**Crystals of space group P6_3/mmc: density and mean nearest-neighbour distance**

We look at the density and mean nearest-neighbour distance of 7 crystals of space group P6_3/mmc. The numbers are calculated, not measured. The method is PET-OMat-S, and the program is UPET 0.3.1. Note the difference in origin: the mean atomic mass is set by the formula, while the other values are calculated.

\begin{tabular}{lrrr}
\hline
crystal & density (g/cm³) & mean atomic mass (u) & mean nearest-neighbour distance (Å) \\
\hline
AlAgS2 & 4.108 & 49.7 & 2.386 \\
Nb2PN & 7.031 & 57.7 & 2.312 \\
Au3Sn & 14.674 & 177.4 & 2.883 \\
ZrRe2 & 14.575 & 154.5 & 2.766 \\
Al3Au & 6.340 & 69.5 & 2.633 \\
LiIn3 & 6.021 & 87.8 & 3.179 \\
ZrOs2 & 15.340 & 157.2 & 2.725 \\
\hline
\end{tabular}

A larger mean nearest-neighbour distance usually means a higher mean atomic mass in this table. The link is a tendency, not an exact one. An exception appears with LiIn3 and ZrOs2. Of the two, LiIn3 has the larger mean nearest-neighbour distance: 3.179 Å versus 2.725 Å. Its mean atomic mass, however, is lower: 87.8 u versus 157.2 u. LiIn3 has the largest mean nearest-neighbour distance here, 3.179 Å. Nb2PN has the smallest, 2.312 Å.